## Computed density, maximum zone-centre phonon frequency without LO shift, shear modulus and bulk modulus for crystals that contain magnesium

Here we collect the density, maximum zone-centre phonon frequency without LO shift, shear modulus and bulk modulus of 18 crystals that contain magnesium. Every value was calculated with MACE-MPA-0, using MACE.

```
crystal       structure  density (g/cm³)  max. phonon at Γ, no LO shift (cm⁻¹)  shear modulus (GPa)  bulk modulus (GPa)
Mg6CdO7            R-3m              4.3                                   593                   94                 146
MgTa2SiO8            P2              7.2                                   841                   90                 186
Mg2Al2GaInO8         Pm              4.5                                   661                   68                 163
MgSiN2              R3m              3.0                                  1026                   62                 141
Eu2MgO3            Immm              7.3                                   387                   56                 100
MgTiCu2O4          C2/m              4.7                                   699                   53                 132
Mg2MoSiO7            Cm              3.5                                   931                   49                 103
Mg3CoF8            Cmmm              3.4                                   486                   46                  90
Mg3FeF8            Cmmm              3.3                                   476                   44                  87
Mg3Mn2Ni         P4/mmm              4.1                                   258                   35                  62
MgZn4CdS6            C2              3.8                                   331                   26                  65
MgZn2CdS4            Cm              3.7                                   329                   23                  61
MgZnSe2          P6_3mc              4.0                                   314                   20                  50
MgZn5Te6             Cm              5.0                                   254                   19                  44
MgZn2CdSe4           Cm              4.6                                   267                   19                  48
MgZn4CdTe6           C2              5.1                                   238                   17                  42
MgSnSeC             R3m              4.4                                   584                   17                  54
Mg5Te4Se            R3m              3.6                                   276                   13                  39
```

If you sort the crystals by bulk modulus, the shear modulus generally climbs along with it, if not at every single step. MgSnSeC goes against this: its bulk modulus is higher than that of MgZn5Te6 (54 GPa against 44 GPa), yet its shear modulus is lower (17 GPa against 19 GPa).